For 11 elemental crystals, we calculated the maximum zone-centre phonon frequency without LO shift, volume per atom, bulk modulus and Poisson's ratio with Tersoff, using LAMMPS 22 Jul 2025, and gathered the results in the table.

```
crystal        max. phonon at Γ, no LO shift (cm⁻¹)  volume per atom (Å³)  bulk modulus (GPa)  Poisson's ratio
Si (R-3)                                      516.6                 18.19                91.2             0.31
Si (Ia-3)                                     516.5                 18.33                95.7             0.31
Si (diamond)                                  536.0                 20.04                97.8             0.28
Si (P6_3/mmc)                                 536.1                 20.04                97.8             0.27
Ge (Ia-3)                                     300.1                 20.98                72.2             0.28
Si (I4/mmm)                                   583.0                 21.29                89.1             0.31
Ge (P4_32_12)                                 291.7                 21.78                33.3             0.23
Si (Cmcm)                                     558.5                 21.98                83.3             0.31
Ge (diamond)                                  330.0                 22.63                75.8             0.20
Ge (P6_3/mmc)                                 329.9                 22.63                75.8             0.19
Ge (I4/mmm)                                   364.2                 24.16                68.5             0.24
```

Of all the crystals here, Ge (I4/mmm) has the largest volume per atom (24.16 Å³) and Si (R-3) the smallest (18.19 Å³). The volume per atom generally moves against the bulk modulus. Crystals with a higher bulk modulus mostly show a smaller volume per atom, even if not all of them do. The trend does not hold for Si (Cmcm) and Ge (Ia-3). With 83.3 GPa against 72.2 GPa, Si (Cmcm) is the one whose bulk modulus is higher, but its volume per atom is larger (21.98 Å³ against 20.98 Å³).